Longitudinal speed of sound, transverse speed of sound and minimum direct gap of crystals of space group R3m

Each of the 11 crystals of space group R3m in the table was calculated with PBEsol using GPAW, and the columns give their longitudinal speed of sound, transverse speed of sound and minimum direct gap.

| crystal | longitudinal speed of sound (km/s) | transverse speed of sound (km/s) | minimum direct gap (eV) |
|---|---|---|---|
| AlInSbP | 4.7 | 2.6 | 0.16 |
| GeSnTeSe | 3.7 | 2.2 | 0.23 |
| ZnHgSeS | 3.6 | 1.7 | 0.23 |
| MgHgTeSe | 3.2 | 1.5 | 0.29 |
| Cd5Te4Se | 3.3 | 1.6 | 0.37 |
| ZnCdSe2 | 3.9 | 1.9 | 0.63 |
| K4ZnAsP | 3.6 | 1.9 | 0.96 |
| CsGeCl3 | 2.9 | 1.8 | 1.00 |
| CdPbTeSe | 3.3 | 1.7 | 1.07 |
| ZnAlSbTe | 4.2 | 2.3 | 1.12 |
| AlInO3 | 7.4 | 3.9 | 2.41 |

The minimum direct gap ranges from 0.16 eV for AlInSbP to 2.41 eV for AlInO3. The minimum direct gap does not follow the transverse speed of sound in any recognisable way here.